## Crystals that contain chromium: density of states near the Fermi level and mean nearest-neighbour distance

For 11 crystals that contain chromium, the density of states near the Fermi level and mean nearest-neighbour distance listed here come from calculations with PBE, carried out in Quantum ESPRESSO 7.5.

\begin{tabular}{lrr}
\hline
crystal & DOS within 0.2 eV of the Fermi level (states/eV per atom) & mean nearest-neighbour distance (Å) \\
\hline
NbCr2WN2 (P4mm) & 0.4 & 2.0637 \\
NbCr3N4 (P4/mmm) & 0.6 & 2.0699 \\
Cr2WMoN4 (Cm) & 0.6 & 2.0729 \\
CrN (rock salt) & 1.2 & 2.0739 \\
NbCrC2 (P-6m2) & 0.6 & 2.1199 \\
Cr2AlC (P6\_3/mmc) & 0.8 & 2.1360 \\
CrP (Pnma) & 0.9 & 2.3037 \\
Cr3S4 (C2/m) & 0.4 & 2.3998 \\
CrFeNi3Pt3 (P-4m2) & 1.1 & 2.6020 \\
MnCrTe2 (Imm2) & 0.5 & 2.8216 \\
CrTe (rock salt) & 0.4 & 2.8668 \\
\hline
\end{tabular}

Comparing the density of states near the Fermi level with the mean nearest-neighbour distance reveals no obvious pattern among these crystals.